For 6 crystals of space group P-43m that contain carbon, we calculated the lattice parameter a, shear modulus, static permittivity and electronic permittivity with PBEsol, using VASP. The results are collected in the table that follows.

| crystal | a (Å) | shear modulus (GPa) | static relative permittivity | electronic relative permittivity |
|---|---|---|---|---|
| TiSi3C4 | 4.4458 | 109.07 | 15 | 10.6 |
| SiSn3C4 | 4.8578 | 101.94 | 13 | 9.3 |
| Ge3C5 | 4.3237 | 183.13 | 11 | 8.4 |
| Si3SnC4 | 4.5283 | 147.70 | 12 | 8.0 |
| SiGe3C4 | 4.5117 | 159.54 | 11 | 7.8 |
| Si3GeC4 | 4.4095 | 176.38 | 11 | 7.4 |

Crystals with a higher electronic permittivity tend to have a higher static permittivity as well. One exception is Ge3C5. Its electronic permittivity of 8.4 is higher than the 8.0 of Si3SnC4, but its static permittivity, at 11, is lower than that of Si3SnC4, at 12. No crystal here exceeds TiSi3C4 in electronic permittivity, which reaches 10.6, and none falls below Si3GeC4, at 7.4.